**Table of crystals of the CsCl type with volume per atom and density**

Here are 12 crystals of the CsCl type with their volume per atom and density. These values come from r2SCAN+rVV10 calculations run in VASP. Unlike the other columns, the mean atomic mass is simply worked out from the formula.

| crystal | volume per atom (Å³) | density (g/cm³) | mean atomic mass (u) |
|---|---|---|---|
| LiF | 7.8 | 2.8 | 13.0 |
| MgB | 11.9 | 2.4 | 17.6 |
| KF | 15.7 | 3.1 | 29.0 |
| TiAl | 15.9 | 3.9 | 37.4 |
| KBr | 30.5 | 3.2 | 59.5 |
| CaSe | 23.8 | 4.2 | 59.5 |
| CsH | 26.6 | 4.2 | 67.0 |
| LaN | 15.7 | 8.1 | 76.5 |
| PbS | 23.7 | 8.4 | 119.6 |
| TlCl | 27.4 | 7.3 | 119.9 |
| SnTe | 27.9 | 7.3 | 123.2 |
| CsI | 47.0 | 4.6 | 129.9 |

Looking down the columns, crystals with a higher mean atomic mass usually also show a larger volume per atom. Compare PbS with KBr. Although PbS has the higher mean atomic mass, 119.6 u against 59.5 u, its volume per atom of 23.7 Å³ is smaller than that of KBr, 30.5 Å³. In this set, CsI has the largest volume per atom, 47.0 Å³, and LiF the smallest, 7.8 Å³.